The following table summarizes calculated density of states near the Fermi level and net spin moment per atom for 9 crystals that contain fluorine. The calculations employed PBEsol as implemented in the unnamed plane-wave code. The mean atomic mass listed in the table is derived from the composition rather than from the calculations.

```
crystal         structure  DOS within 0.2 eV of the Fermi level (states/eV per atom)  mean atomic mass (u)  net moment per atom (μB)
MnFeF6                R-3                                                      0.714                    28                      0.98
MgMoF6                R-3                                                      0.873                    29                      0.25
VF2              fluorite                                                      0.654                    30                      1.00
KFeF3              I4/mcm                                                      0.790                    30                      0.80
KCoF3    cubic perovskite                                                      0.905                    31                      0.60
ZrCuF6              Fm-3m                                                      0.498                    34                      0.12
Fe3C2F              P-4m2                                                      0.602                    35                      0.46
Cu2F3                R-3c                                                      0.840                    37                      0.20
BaCoF6               R-3m                                                      0.852                    39                      0.12
```

Crystals with a higher mean atomic mass tend to have a smaller net spin moment per atom. A counterexample is given by KCoF3 and MgMoF6. With a mean atomic mass of 31 u, KCoF3 exceeds MgMoF6 (29 u) in this respect, but its net spin moment per atom, 0.60 μB, is larger than the 0.25 μB found for MgMoF6. Crystals that contain iron, 3 in number, show a mean net spin moment per atom of 0.75 μB, whereas the others show a mean of 0.38 μB.